We calculated the density and band gap of 10 crystals of space group Amm2 that contain sulfur with PBEsol in VASP and give the results in the table. The mean atomic mass needs no calculation of the crystal. It is fixed by the chemical formula. With PBEsol, calculated band gaps tend to come out smaller than measured values.

| crystal | mean atomic mass (u) | density (g/cm³) | band gap (eV) |
|---|---|---|---|
| CdHg3SeS3 | 111.17 | 7.05 | 0.0 |
| CdCu2SnSe2S2 | 72.53 | 5.39 | 0.0 |
| Y3BiS2O4 | 60.38 | 6.07 | 2.3 |
| WMoSO3 | 59.97 | 7.97 | 0.0 |
| BaTiS3 | 56.28 | 4.28 | 0.0 |
| MgZnCd2S4 | 55.34 | 3.84 | 1.8 |
| RbNbS3 | 54.91 | 3.87 | 0.0 |
| CsK5S6 | 43.40 | 2.32 | 1.5 |
| Mg3ZnSO3 | 27.29 | 3.99 | 1.1 |
| Al8SiCS2N4 | 23.51 | 2.84 | 0.0 |

The density ranges from 2.32 g/cm³ for CsK5S6 up to 7.97 g/cm³ for WMoSO3. Sorting by mean atomic mass roughly sorts by density as well, in the same direction. This does not hold for CdCu2SnSe2S2 against WMoSO3. With 72.53 u its mean atomic mass is higher than the 59.97 u of WMoSO3, but its density is lower: 5.39 g/cm³ compared with 7.97 g/cm³. The density of CdCu2SnSe2S2 is lower than that of WMoSO3 even though its atoms are heavier. The reason is that they take up more room, 22.4 Å³ per atom against 12.5 Å³. Density is mean atomic mass divided by volume per atom, so the extra volume more than offsets the extra mass. The tendency also breaks for MgZnCd2S4 and Mg3ZnSO3. The mean atomic mass is higher for MgZnCd2S4 (55.34 u) than for Mg3ZnSO3 (27.29 u), yet the density is lower for MgZnCd2S4 (3.84 g/cm³) than for Mg3ZnSO3 (3.99 g/cm³). Although MgZnCd2S4 has heavier atoms than Mg3ZnSO3, it is the less dense crystal. Each atom in MgZnCd2S4 occupies 23.9 Å³, while in Mg3ZnSO3 it occupies 11.3 Å³. With density equal to mean atomic mass divided by volume per atom, that accounts for the result. The 3 crystals that contain oxygen have a mean density of 6.01 g/cm³, the others one of 4.23 g/cm³.